# A table of crystals of the Cu3Au type that contain platinum with their volumes per atom

The table lists 9 crystals of the Cu3Au type that contain platinum with their volumes per atom, calculated with LDA in VASP 6.6.1. Unlike the other columns, the mean atomic mass comes directly from the formula, not from the calculations.

```
crystal,volume per atom (Å³),mean atomic mass (u)
Pt3Ir,14.58,194
ScPt3,15.16,158
V3Pt,13.24,87
Pt3Bi,17.11,199
Cu3Pt,11.98,96
Hg3Pt,18.38,199
TiPt3,14.57,158
PtTc3,13.94,122
GaPt3,14.47,164
```

Among these crystals, Cu3Pt has the smallest volume per atom, 11.98 Å³, while that of Hg3Pt is largest, 18.38 Å³. The mean atomic mass and the volume per atom tend to rise together: a higher mean atomic mass usually means a larger volume per atom. For GaPt3 and ScPt3, the mean atomic mass is 164 u and 158 u, and the volume per atom is 14.47 Å³ and 15.16 Å³. Here the crystal with the higher mean atomic mass has the smaller volume per atom, against the tendency.